## Crystals of space group C2/m: calculated bulk modulus, Poisson's ratio and longitudinal speed of sound

The table below lists the calculated bulk modulus, Poisson's ratio and longitudinal speed of sound of 16 crystals of space group C2/m. All values were obtained with PBEsol in VASP.

```
crystal     bulk modulus (GPa)  Poisson's ratio  longitudinal speed of sound (km/s)
Ba2Ag2O3                  50.3           0.3448                                 3.6
InAg                      68.8           0.4234                                 3.0
Sc3In2N5                 202.4           0.2472                                 7.7
In2IBr                    21.1           0.2976                                 2.5
Al4SiO8                  192.3           0.2602                                 9.8
Mg                        37.7           0.2710                                 6.0
GeO2                     179.5           0.2882                                 7.1
Li2HF                     52.6           0.1568                                 8.1
LiCrS2                    67.0           0.2247                                 6.1
TiAl6Ni                  109.5           0.3146                                 6.8
NaLi2Rh3O6               129.0           0.3004                                 5.8
Li2AlGaO4                140.7           0.2299                                 7.9
LaY2Cu3O6                121.2           0.3786                                 5.6
Li4BrCl3                  33.2           0.2283                                 4.9
YSc2Al3N6                209.6           0.2225                                 9.4
NbMoSi4                  199.8           0.1907                                 8.2
```

The values of the longitudinal speed of sound span from 2.5 km/s, found for In2IBr, to 9.8 km/s, found for Al4SiO8. The bulk modulus and the longitudinal speed of sound largely move together, so a higher bulk modulus mostly comes with a higher longitudinal speed of sound. Compare NaLi2Rh3O6 with Li2HF. The bulk modulus is higher for NaLi2Rh3O6 (129.0 GPa against 52.6 GPa), but the longitudinal speed of sound of NaLi2Rh3O6 is lower (5.8 km/s against 8.1 km/s). The 4 crystals that contain aluminium have a mean longitudinal speed of sound of 8.5 km/s, while the others average 5.7 km/s.